Results for crystals that contain vanadium: formation energy, net spin moment per atom and mean nearest-neighbour distance

Below are formation energy, net spin moment per atom and mean nearest-neighbour distance of 8 crystals that contain vanadium. All values come from r2SCAN+D3(BJ) calculations run in the unnamed code.

```
crystal           formation energy (eV/atom)  net moment per atom (μB)  mean nearest-neighbour distance (Å)
YV3O6 (R3)                            -2.916                      0.60                               1.9926
V2S5 (C2/c)                           -0.901                      0.57                               2.1363
V3GeS8 (Immm)                         -0.801                      0.26                               2.3190
VPtSe3S (P3m1)                        -0.658                      0.21                               2.4679
ZrHfV2Se8 (C2/m)                      -1.146                      0.19                               2.5625
VSnS4 (C2/m)                          -0.751                      0.17                               2.4309
ZrHfNbVO8 (I-4)                       -3.270                      0.17                               1.9511
VMoO5 (P4/n)                          -2.312                      0.14                               1.7170
```

YV3O6 has the largest net spin moment per atom (0.60 μB), VMoO5 the smallest (0.14 μB). The mean nearest-neighbour distance and the net spin moment per atom show no clear relation in this table.